**Computed net spin moment per atom and density of states near the Fermi level for a set of films with (110) faces**

We begin with a table of 19 films with (110) faces. It shows the net spin moment per atom and density of states near the Fermi level of each crystal, calculated in VASP 6.6.1 with r2SCAN+rVV10. Before these calculations were made, the structures were relaxed with PBEsol.

\begin{tabular}{lrrrr}
\hline
crystal & crystal structure & film & net moment per atom (μB) & DOS within 0.2 eV of the Fermi level (states/eV per atom) \\
\hline
MnFeNi(110) & I4mm & 6.9 Å & 2.38 & 0.74 \\
GdC2(110) & I4/mmm & 5.2 Å & 2.35 & 0.27 \\
MnFeCoNi(110) & Pmm2 & 4.0 Å & 2.35 & 0.70 \\
MnRh(110) & CsCl type & 12.7 Å & 2.21 & 0.83 \\
MnAlFe2(110) & Heusler & 4.0 Å & 1.95 & 0.78 \\
FeNi(110) & P4/mmm & 8.7 Å & 1.78 & 0.75 \\
CrFeRh2(110) & Pmmm & 4.2 Å & 1.69 & 1.07 \\
MnNi2Sb(110) & Heusler & 4.2 Å & 1.29 & 0.61 \\
MnNi2Sn(110) & Heusler & 4.2 Å & 1.27 & 0.65 \\
MnCdCoSi(110) & P4mm & 3.9 Å & 1.25 & 0.81 \\
FeCoB(110) & Fmmm & 7.1 Å & 1.23 & 0.60 \\
TiFeRu2(110) & – & 9 Å, Fe at the surface & 0.97 & 0.59 \\
Al3Co5Pt2(110) & – & 10 Å, Pt at the surface & 0.64 & 0.58 \\
FeW3(110) & Fm-3m & 8.7 Å & 0.52 & 0.85 \\
ZrCo2Sn(110) & Heusler & 6.6 Å & 0.36 & 0.61 \\
AlCoCuW(110) & P4mm & 7.9 Å & 0.29 & 0.58 \\
CoNiSi2(110) & Pmm2 & 4.3 Å & 0.24 & 0.48 \\
VNi2RuSi4(110) & – & 8 Å, V at the surface & 0.23 & 0.38 \\
TiNi2W(110) & P4/mmm & 5.6 Å & 0.20 & 0.95 \\
\hline
\end{tabular}

For the crystals listed, density of states near the Fermi level and net spin moment per atom appear to be unrelated. The net spin moment per atom ranges from 0.20 μB for TiNi2W(110) to 2.38 μB for MnFeNi(110).